We calculated the density of states near the Fermi level, minimum optical phonon frequency and elastic constant C11 of 12 crystals with the half-Heusler structure with LDA, using GPAW. The results are given in the table.

```
crystal  DOS within 0.2 eV of the Fermi level (states/eV per atom)  min. optical phonon at Γ (cm⁻¹)  C11 (GPa)
YGaPb                                                        0.700                              105       67.1
YCdPb                                                        0.631                              105       69.0
LuHgSn                                                       0.598                              110       75.8
YZnPb                                                        0.587                              123      106.5
MgNiAs                                                       0.503                              183      172.9
MgNiP                                                        0.497                              228      193.4
LuZnSn                                                       0.478                              138      134.3
MgAgSn                                                       0.341                              146       98.8
ZnGaAu                                                       0.324                              151      117.6
AlGaAu                                                       0.286                              169      141.1
LiPbBi                                                       0.261                               90       34.8
MgZnSn                                                       0.225                              162       92.4
```

Of all entries, MgNiP has the highest minimum optical phonon frequency (228 cm⁻¹). LiPbBi has the lowest (90 cm⁻¹). Crystals with a higher elastic constant C11 mostly have a higher minimum optical phonon frequency as well.

For LuZnSn and MgZnSn the order is not as expected. LuZnSn has a higher elastic constant C11 (134.3 GPa against 92.4 GPa) and a lower minimum optical phonon frequency (138 cm⁻¹ against 162 cm⁻¹). The 4 crystals that contain magnesium have a mean minimum optical phonon frequency of 180 cm⁻¹. The others have a mean of 124 cm⁻¹.